Calculated values of volume per atom, density and Debye temperature for 10 crystals of space group I4/mcm follow. Method: PET-MAD-S 1.6, program: UPET.

| crystal | volume per atom (Å³) | density (g/cm³) | elastic Debye temperature (K) |
|---|---|---|---|
| KHBr2 | 27.7 | 3.00 | 178.5 |
| Th2Al | 28.3 | 9.62 | 174.3 |
| KHCl2 | 23.5 | 1.96 | 258.3 |
| Th2Zn | 26.7 | 10.98 | 172.9 |
| Al5Pd | 16.7 | 4.01 | 456.1 |
| RuSn2 | 19.5 | 9.60 | 288.1 |
| Al5Pt | 16.5 | 5.53 | 433.2 |
| V4MoSi3 | 13.3 | 6.01 | 611.3 |
| SrTaNO2 | 13.0 | 8.06 | 546.0 |
| Th2Sn | 30.5 | 10.59 | 166.8 |

Crystals with a higher Debye temperature mostly have a smaller volume per atom. The trend breaks for KHBr2 and Th2Zn. Although the Debye temperature of KHBr2 is higher, at 178.5 K against 172.9 K, its volume per atom of 27.7 Å³ is larger than the 26.7 Å³ of Th2Zn.